### Calculated density and volume per atom for crystals that contain tin

Below are 11 crystals that contain tin. Their density and volume per atom come from calculations with r2SCAN, run in GPAW 26.7.0. Keep in mind that the mean atomic mass is fixed by the formula. It is not an outcome of the calculations.

| crystal | structure | mean atomic mass (u) | density (g/cm³) | volume per atom (Å³) |
|---|---|---|---|---|
| InCuAg4Sn2 | Pm | 106 | 9.0 | 19.487 |
| SnO2 | P4_2/nmc | 50 | 7.3 | 11.351 |
| NiCu2Ag3Sn2 | Pmm2 | 93 | 9.5 | 16.283 |
| MgSnTeSe | P3m1 | 87 | 4.3 | 33.747 |
| KSn2 | cubic Laves | 92 | 4.9 | 30.945 |
| AgSn4 | Ccce | 117 | 7.6 | 25.592 |
| Si3SnC2 | P321 | 38 | 4.3 | 14.701 |
| SrSnPb2 | P4/mmm | 155 | 8.5 | 30.356 |
| MgSnP2 | R3m | 51 | 3.4 | 25.114 |
| SiSn | Pmma | 73 | 4.5 | 26.928 |
| Ge4SnPb | P2_1 | 103 | 6.2 | 27.416 |

The density is highest for NiCu2Ag3Sn2 (9.5 g/cm³) and lowest for MgSnP2 (3.4 g/cm³). Sorting the rows by density reveals a pattern. Crystals whose density is higher tend to have a mean atomic mass that is higher, though not in every case. SnO2 and MgSnTeSe go against this tendency. SnO2 has the higher density of the two (7.3 g/cm³ and 4.3 g/cm³), but its mean atomic mass of 50 u is lower than that of MgSnTeSe, which is 87 u. Why is MgSnTeSe less dense than SnO2 when its atoms are heavier? Its atoms take up more room, with 33.747 Å³ against 11.351 Å³. Density equals mean atomic mass divided by volume per atom, and here the volume wins. NiCu2Ag3Sn2 and AgSn4 also go against the tendency. With 9.5 g/cm³, the density of NiCu2Ag3Sn2 is higher than the 7.6 g/cm³ of AgSn4. Its mean atomic mass, however, is lower, at 93 u compared with 117 u. The atoms of AgSn4 are heavier than those of NiCu2Ag3Sn2, yet AgSn4 is the less dense of the two. The reason is that they take up more room, 25.592 Å³ per atom against 16.283 Å³. Density is the mean atomic mass divided by the volume per atom, so the extra room more than makes up for the heavier atoms.

We should keep one limit in mind. These calculations cannot tell us whether every crystal here can actually be made, and some exist only on paper.